For 6 crystals that contain lead, the volume per atom and Drude plasma energy below were calculated with PBE in GPAW. Mean atomic masses are taken from the formula and were not calculated.

| crystal | volume per atom (Å³) | mean atomic mass (u) | Drude plasma energy (eV) |
|---|---|---|---|
| Li2MgPb (Heusler) | 19.9 | 61 | 5.05 |
| Li2CdPb (Heusler) | 20.1 | 83 | 6.87 |
| Li2InPb (Heusler) | 21.1 | 84 | 7.85 |
| NaLi2Pb (Heusler) | 21.8 | 61 | 4.81 |
| LiPb (CsCl type) | 22.6 | 107 | 9.07 |
| SnPb (P4/mmm) | 29.9 | 163 | 8.93 |

Crystals with a higher mean atomic mass mostly have a higher Drude plasma energy. SnPb runs against this: its mean atomic mass is higher than that of LiPb (163 u against 107 u), but its Drude plasma energy is lower (8.93 eV against 9.07 eV). The Drude plasma energy is highest for LiPb (9.07 eV) and lowest for NaLi2Pb (4.81 eV).